### Computed density and maximum zone-centre phonon frequency without LO shift for crystals that contain ruthenium

The values in the table below are the density and maximum zone-centre phonon frequency without LO shift of 13 crystals that contain ruthenium, calculated with SevenNet-l3i5 using SevenNet.

| crystal | density (g/cm³) | max. phonon at Γ, no LO shift (cm⁻¹) |
|---|---|---|
| RuWN (R3m) | 13.89 | 701 |
| CdNi2Ru (Heusler) | 9.94 | 196 |
| Ni2Cu2Ru (C2/m) | 9.77 | 243 |
| Co5CuRu (P-6m2) | 9.34 | 316 |
| RuMoN2 (P3m1) | 8.86 | 618 |
| Cu6PdRuN2 (P4/mmm) | 8.83 | 631 |
| HfIrRu2O8 (P2/m) | 8.58 | 742 |
| SrRu2PbO6 (I-42m) | 7.79 | 549 |
| CoNi2Ru3Si3 (I-4m2) | 7.60 | 343 |
| NiPd2RuSi4 (Pm) | 7.15 | 393 |
| MgZrZnRu (F-43m) | 6.85 | 263 |
| La4FeRu3Si4 (I-42m) | 6.70 | 377 |
| NiRu2Si6 (Immm) | 5.55 | 428 |

The highest density belongs to RuWN and the lowest density belongs to NiRu2Si6, with values of 13.89 g/cm³ and 5.55 g/cm³. I looked for a link between the maximum zone-centre phonon frequency without LO shift and the density, but within this table there is none that stands out. The mean density is 10.53 g/cm³ for the 3 crystals that contain nitrogen and 7.93 g/cm³ for all the others.